# Comparing band gap and ionisation energy across films with (11-20) faces that contain sulfur

This table gives calculated band gap and ionisation energy for 10 films with (11-20) faces that contain sulfur. All values come from HSEsol calculations that we run in VASP. For the geometry, we rely on a prior relaxation with PBE.

```
crystal             crystal structure    film  band gap (eV)  ionisation energy (eV)
SnPbTeS(11-20)                    R3m   6.6 Å          0.779                    4.80
SnPb2SeS2(11-20)                 P3m1   8.5 Å          1.578                    4.87
Sn2Pb3Se3S2(11-20)               R-3m   8.6 Å          1.554                    5.04
Sn2SeS(11-20)                    R-3m   8.4 Å          1.403                    5.06
Al2CS(11-20)                      R3m  13.8 Å          1.583                    5.28
CdHgSeS(11-20)                   P3m1   4.3 Å          2.657                    6.44
NaYbS2(11-20)                    R-3m   3.9 Å          4.007                    6.49
Cd2SeS(11-20)                    P3m1   6.4 Å          2.714                    6.61
CdS(11-20)                  NiAs type   7.6 Å          2.533                    6.92
MgZnSeS(11-20)                   P3m1   4.1 Å          4.066                    7.06
```

The highest ionisation energy we find is that of MgZnSeS(11-20), 7.06 eV, and the lowest ionisation energy is that of SnPbTeS(11-20), 4.80 eV. The band gap and the ionisation energy mostly rise together: a larger band gap usually comes with a higher ionisation energy. SnPb2SeS2(11-20) does not follow this trend. Its band gap is larger than that of Sn2SeS(11-20) (1.578 eV against 1.403 eV), but its ionisation energy is lower (4.87 eV against 5.06 eV). The 4 crystals that contain tin have a mean ionisation energy of 4.94 eV, while the others average 6.47 eV.